### Crystals of three elements compared by elastic constant C12 and electron mean free path at 300 K

Below are the elastic constant C12 and electron mean free path at 300 K of 8 crystals of three elements. All values come from r2SCAN calculations run in the unnamed code.

\begin{tabular}{lrrr}
\hline
crystal & structure & C12 (GPa) & electron mean free path at 300 K (nm) \\
\hline
TiWGe2 & P4mm & 102.7 & 6.83 \\
ZrAlC2 & R-3m & 132.8 & 4.17 \\
HfTa2C3 & P-3m1 & 143.1 & 5.49 \\
ZrHfN2 & P-6m2 & 151.3 & 7.78 \\
TaAl2Rh & P4/mmm & 154.5 & 7.39 \\
HfNbN & P3m1 & 143.0 & 10.03 \\
TiNbC2 & P4/mmm & 174.0 & 5.56 \\
Al2RhRu & Heusler & 128.4 & 41.98 \\
\hline
\end{tabular}

Looking at the electron mean free path at 300 K, Al2RhRu comes out on top with 41.98 nm, and ZrAlC2 comes last with 4.17 nm. The elastic constant C12 does not follow the electron mean free path at 300 K in any obvious way here. On average, the electron mean free path at 300 K is 17.85 nm for the 3 crystals that contain aluminium and 7.14 nm for all others.